**Volume per atom and density across crystals that contain phosphorus**

For 10 crystals that contain phosphorus, we calculated the volume per atom and density. The calculations used LDA and were carried out in GPAW 26.7.0.

| crystal | volume per atom (Å³) | density (g/cm³) |
|---|---|---|
| Rh2P (antifluorite) | 13.597 | 9.64 |
| AlGa2InP4 (P3m1) | 21.166 | 3.97 |
| GaP (P6_3/mmc) | 23.541 | 3.55 |
| AlP (WC type) | 16.171 | 2.98 |
| Al3SbAsP (Imm2) | 23.395 | 3.65 |
| NaLi2P (Heusler) | 14.347 | 1.96 |
| Al2PN (P-6m2) | 15.785 | 2.60 |
| In4As3P (Pc) | 26.532 | 5.59 |
| Al2GaAs2P (P3m1) | 21.575 | 3.91 |
| KSc3VP4 (P-43m) | 25.638 | 2.51 |

The density spans a range from 1.96 g/cm³ for NaLi2P to 9.64 g/cm³ for Rh2P. For this set of crystals, the density does not track the volume per atom. Every density here comes from one relation. It is the mean atomic mass, in u, over the volume per atom, in Å³. Multiplying by 1.6605 gives g/cm³.